## Computed densities of states near the Fermi level of crystals of space group P-6m2

BLYP calculations in SIESTA supplied the densities of states near the Fermi level of the 11 crystals of space group P-6m2 in the following table. The structures used here come from an earlier relaxation carried out with r2SCAN. Only the mean atomic mass is not a computed value. It is given by the formula of each crystal.

```
crystal    DOS within 0.2 eV of the Fermi level (states/eV per atom)  mean atomic mass (u)
AlCu7                                                           0.24                    59
Al6CuIr                                                         0.33                    52
Cu7Ag                                                           0.32                    69
SrIr2PbO6                                                       0.48                    78
TiCu7                                                           0.53                    62
CoCu7                                                           0.69                    63
WMoC2                                                           0.19                    76
In2CuSnO6                                                       0.52                    51
TaNbRuC                                                         0.62                    97
InCu3PdBi                                                       0.32                   103
NbRuMoC                                                         0.63                    75
```

The highest density of states near the Fermi level belongs to CoCu7 (0.69 states/eV per atom) and the lowest to WMoC2 (0.19 states/eV per atom). Ordering the crystals by density of states near the Fermi level does not bring the mean atomic mass into any recognisable order. For TaNbRuC and NbRuMoC the density of states near the Fermi level is nearly equal (0.62 states/eV per atom, 0.63 states/eV per atom), while the mean atomic mass differs markedly (97 u, 75 u).